Point defects in crystals that contain oxygen: calculated change in volume per atom, gap between filled and empty levels and distance to the site's neighbours

For each of 16 point defects in crystals that contain oxygen, the change in volume per atom, gap between filled and empty levels and distance to the site's neighbours were calculated using r2SCAN as implemented in the unnamed plane-wave code, and the results are collected in the following table.

```
crystal    crystal structure                      defect  change in volume (%)  gap between filled and empty levels (eV)  mean distance to neighbours (Å)
Ca3SnO                 Pm-3m  Sb-doped, cell of 40 atoms                  -0.3                                     0.000                             3.43
Ba5Ta4O15              P-3m1   Y-doped, cell of 24 atoms                  -2.1                                     0.000                             2.77
LiNbO3                   R3c   H-doped, cell of 70 atoms                   0.2                                     3.861                             2.35
PbO2                    Pbcn   F-doped, cell of 24 atoms                   2.2                                     0.000                             2.33
NiO                rock salt                    6.25% Au                   2.7                                     0.000                             2.29
Al4SnO8                 C2/m                    12.5% Pb                   7.9                                     0.000                             2.27
ZrSO                  P4/nmm  Lu-doped, cell of 24 atoms                   1.2                                     0.000                             2.26
Mg2HfGeO6                 R3  Bi-doped, cell of 40 atoms                   1.1                                     0.479                             2.23
MnAl2O4               spinel  Bi-doped, cell of 56 atoms                   2.5                                     0.000                             2.20
LaCuO2                  R-3m                    12.5% Cd                   1.6                                     0.292                             2.13
TaInO4                  P2/c                    12.5% Zn                  -0.7                                     0.000                             2.11
ZnCdO2                  P3m1  In-doped, cell of 48 atoms                   0.3                                     0.000                             2.08
ZnO                 wurtzite  As-doped, cell of 48 atoms                   1.6                                     0.000                             2.07
LuYTa2O8                  C2                     12.5% N                   1.6                                     1.123                             2.00
PbSb2O6                P-31m   W-doped, cell of 54 atoms                  -0.2                                     0.481                             1.97
Ta2O5                   Cmmm                      25% Mo                  -0.5                                     0.000                             1.97
```

Within this set, the distance to the site's neighbours shows no systematic dependence on the gap between filled and empty levels.